Calculated ionisation energy, band gap and electron affinity of films that contain arsenic

For 10 films that contain arsenic, the table gives ionisation energy, band gap and electron affinity as calculated with AM05 in SIESTA 5.4.2. Relaxation of the structures was done separately, with PBE.

```
crystal            crystal structure    film  ionisation energy (eV)  band gap (eV)  electron affinity (eV)
Al5GaAs6(10-10)                 P31m  18.2 Å                     5.1          1.345                    3.76
Ga3AlAs4(010)                     Cm  10.2 Å                     4.9          0.891                    4.02
In3As2P(11-20)                  P3m1   8.6 Å                     4.9          1.052                    3.88
AlInAs2(11-20)                   R3m   4.2 Å                     5.3          1.857                    3.45
In5AsN4(100)                    Imm2   3.7 Å                     5.1          1.367                    3.71
Al2GaAs2P(010)                  Imm2  18.0 Å                     5.1          1.022                    4.11
GaInAsP(010)                  Pmc2_1  21.5 Å                     4.7          0.661                    4.06
Al2BiAs(11-20)                  P3m1  12.8 Å                     4.2          0.659                    3.55
AlGa2InAs4(11-20)                R3m  10.3 Å                     4.9          0.910                    3.97
Al4SbAs2P(11-20)                 R3m  10.2 Å                     4.8          0.473                    4.34
```

Ionisation energy and band gap tend to rise together, with a higher ionisation energy mostly paired with a larger band gap. One exception is Al2GaAs2P(010). Its ionisation energy is higher than that of In3As2P(11-20), 5.1 eV against 4.9 eV, but its band gap is smaller, 1.022 eV against 1.052 eV.